# Computed electron affinity, band gap and ionisation energy for films that contain titanium

Listed are 11 films that contain titanium with their electron affinity, band gap and ionisation energy, each calculated with HSE06 in VASP 6.6.1. The calculations start from structures relaxed earlier with PBEsol.

```
crystal         crystal structure                   film  electron affinity (eV)  band gap (eV)  ionisation energy (eV)
TiSnS4(110)                  Imma                  7.5 Å                   5.203            1.4                    6.60
TiC(110)              zinc blende                 14.9 Å                   3.100            0.8                    3.91
HfTiO4(100)                    C2                  9.7 Å                   4.033            4.7                    8.72
KTi2AlO6(110)                Amm2                  6.4 Å                   3.057            1.5                    4.59
ZrTiO4(100)                  Pmma                  7.8 Å                   3.773            3.9                    7.72
ZrTiS4(010)                P2_1/m                  3.7 Å                   4.600            2.3                    6.94
CaTiO3(001)                  Pnma                 10.7 Å                   2.863            4.3                    7.17
TiO2(001)                       –  9 Å, O at the surface                   3.450            4.2                    7.62
TiGeO4(001)                P2_1/c                  7.4 Å                   4.149            3.6                    7.76
TiSiO4(110)                  Imm2                 14.6 Å                   5.156            2.0                    7.12
BaTiSe3(11-20)               P3m1                  9.0 Å                   2.862            1.5                    4.37
```

Of the crystals listed, HfTiO4(100) has the highest ionisation energy, at 8.72 eV, and TiC(110) the lowest ionisation energy, at 3.91 eV. On the whole, the ionisation energy rises with the band gap, though not in every case. A counterexample is CaTiO3(001), whose band gap of 4.3 eV is larger than the 3.6 eV of TiGeO4(001), while its ionisation energy, 7.17 eV, is lower than the 7.76 eV found for TiGeO4(001).